For 7 crystals that contain lithium we calculated the band gap, effective hole mass and mean nearest-neighbour distance with PBEsol, using VASP 6.6.1, and the results are collected in the table below.

| crystal | band gap (eV) | hole mass (mₑ) | mean nearest-neighbour distance (Å) |
|---|---|---|---|
| Li4Al3GaO8 (P1) | 4.45 | 3.48 | 1.825 |
| Li8CeO6 (R-3) | 2.58 | 2.06 | 1.939 |
| LiSn2BiO6 (R3) | 1.98 | 1.68 | 2.095 |
| Li3SbS3 (R3c) | 2.38 | 1.41 | 2.401 |
| NaLi5As2 (P3m1) | 0.76 | 0.45 | 2.588 |
| Cs2LiInCl4 (P4mm) | 2.90 | 2.88 | 2.864 |
| K7LiS4 (P-43m) | 2.31 | 3.08 | 3.067 |

There is a general tendency for the effective hole mass to be larger where the band gap is larger. A counterexample is Li8CeO6, whose band gap (2.58 eV) is larger than that of K7LiS4 (2.31 eV) but whose effective hole mass (2.06 mₑ) is smaller than the value for K7LiS4 (3.08 mₑ). The band gap is largest for Li4Al3GaO8 (4.45 eV) and smallest for NaLi5As2 (0.76 eV).